# Calculated values of distance to the site's neighbours, change in volume per atom and substitution energy across point defects in crystals that contain sulfur

What follows is a table of distance to the site's neighbours, change in volume per atom and substitution energy for 8 point defects in crystals that contain sulfur, computed with VASP 6.6.1 at the PBEsol level.

| crystal | crystal structure | defect | mean distance to neighbours (Å) | change in volume (%) | substitution energy (eV) |
|---|---|---|---|---|---|
| SnPb3S4 | P4/mmm | In-doped, cell of 32 atoms | 2.896 | -0.40 | 0.3 |
| LiAlS2 | R3m | Pb-doped, cell of 28 atoms | 2.758 | 3.73 | 2.3 |
| Pb3SeS2 | I4/mmm | P-doped, cell of 30 atoms | 2.894 | -0.70 | 1.8 |
| NaAlTeS | Pmm2 | Sb-doped, cell of 32 atoms | 2.619 | -0.19 | 0.9 |
| HgS | zinc blende | Li-doped, cell of 32 atoms | 2.412 | -1.89 | -1.2 |
| GaInS3 | R32 | Sn-doped, cell of 30 atoms | 2.634 | 0.86 | 0.8 |
| ZnCo2S4 | spinel | Sb-doped, cell of 28 atoms | 2.523 | 3.92 | 2.4 |
| AlGa2InS6 | R3 | Ge-doped, cell of 30 atoms | 2.539 | 0.90 | 1.2 |

Among the crystals listed, the largest change in volume per atom belongs to Sb-doped ZnCo2S4 (3.92 %) and the smallest change in volume per atom to Li-doped HgS (-1.89 %). In general, the substitution energy follows the change in volume per atom: where the change in volume per atom is larger, the substitution energy is usually higher too. One departure from this trend is Sn-doped GaInS3: its change in volume per atom of 0.86 % is larger than that of P-doped Pb3SeS2 (-0.70 %), yet its substitution energy, 0.8 eV, is lower than the 1.8 eV of P-doped Pb3SeS2.

Every defect is treated as neutral, and its energy is given for the exchange of atoms with the pure elements.